## Calculated Debye temperature and elastic constant C44 of crystals that contain chlorine

In what follows, 9 crystals that contain chlorine are compared by their Debye temperature and elastic constant C44, all calculated with LDA in VASP 6.6.1.

| crystal | structure | elastic Debye temperature (K) | C44 (GPa) |
|---|---|---|---|
| Cs2TeCl6 | Fm-3m | 170.88 | 11.95 |
| CsBa2PCl2 | P-6m2 | 184.81 | 15.09 |
| CsCl | CsCl type | 187.83 | 14.02 |
| Rb2TeCl6 | Fm-3m | 188.12 | 12.34 |
| Cu5AgCl6 | P3m1 | 188.18 | 9.21 |
| K2TeCl6 | Fm-3m | 204.54 | 11.68 |
| PbClF | P4/nmm | 221.83 | 22.92 |
| BaClF | P4/nmm | 255.83 | 21.64 |
| KCl | CsCl type | 286.03 | 11.68 |

In this table the elastic constant C44 and the Debye temperature show no clear relation. Down the series K2TeCl6 204.54 K, Rb2TeCl6 188.12 K, Cs2TeCl6 170.88 K, the Debye temperature falls at each step.